# Crystals of space group R3m that contain nitrogen: effective hole mass, density and mean nearest-neighbour distance

For 10 crystals of space group R3m that contain nitrogen, effective hole mass, density and mean nearest-neighbour distance were calculated with PBEsol using SIESTA. The results are tabulated below.

\begin{tabular}{lrrr}
\hline
crystal & hole mass (mₑ) & density (g/cm³) & mean nearest-neighbour distance (Å) \\
\hline
Ga4InN5 & 0.382 & 6.239 & 1.9657 \\
GaBN2 & 0.572 & 5.206 & 1.6568 \\
AlGa3InN5 & 0.469 & 5.770 & 1.9524 \\
YSc2In2N5 & 0.415 & 6.378 & 2.2938 \\
NaCNO & 2.333 & 1.908 & 1.5247 \\
KNO3 & 3.034 & 2.297 & 1.5731 \\
InBN2 & 0.336 & 6.041 & 1.7125 \\
ScBN2 & 2.563 & 3.533 & 1.7063 \\
YSc2Ga2N5 & 0.665 & 5.778 & 2.2146 \\
Sc4In3N7 & 0.427 & 6.215 & 2.2664 \\
\hline
\end{tabular}

The highest density is found for YSc2In2N5 and the lowest density for NaCNO, at 6.378 g/cm³ and 1.908 g/cm³. Where the density is higher, the mean nearest-neighbour distance is mostly larger as well. Ga4InN5 departs from this. Its density is higher than that of YSc2Ga2N5 (6.239 g/cm³ against 5.778 g/cm³), yet its mean nearest-neighbour distance is smaller (1.9657 Å against 2.2146 Å). The mean density is 6.129 g/cm³ for the 5 crystals that contain indium and 3.744 g/cm³ for the remainder.